Calculations with PBE in SIESTA 5.4.2 provided the densities of states near the Fermi level for the 8 crystals of space group P3m1 in the following table. Before these calculations, all structures had been relaxed with LDA. From the formula alone follows the mean atomic mass, so this column is not a calculated result.

```
crystal      DOS within 0.2 eV of the Fermi level (states/eV per atom)  mean atomic mass (u)
HfMoPC                                                           0.430                 79.36
HfTiVN3                                                          0.462                 53.22
HfTiTaN3                                                         0.366                 74.89
Ti3Nb3C4                                                         0.612                 47.04
Si2GeSnC2                                                        0.130                 45.26
Al5Ni2Cu2Pt                                                      0.316                 57.45
HfMoCO                                                           0.383                 75.61
HfTiNbN3                                                         0.365                 60.21
```

Of all entries, Ti3Nb3C4 has the highest density of states near the Fermi level (0.612 states/eV per atom) and Si2GeSnC2 the lowest (0.130 states/eV per atom). Sorting the entries by density of states near the Fermi level gives no recognizable pattern in the mean atomic mass. Split by whether they contain titanium, the crystals give mean values of density of states near the Fermi level of 0.451 states/eV per atom for the 4 that do and 0.315 states/eV per atom for those that do not.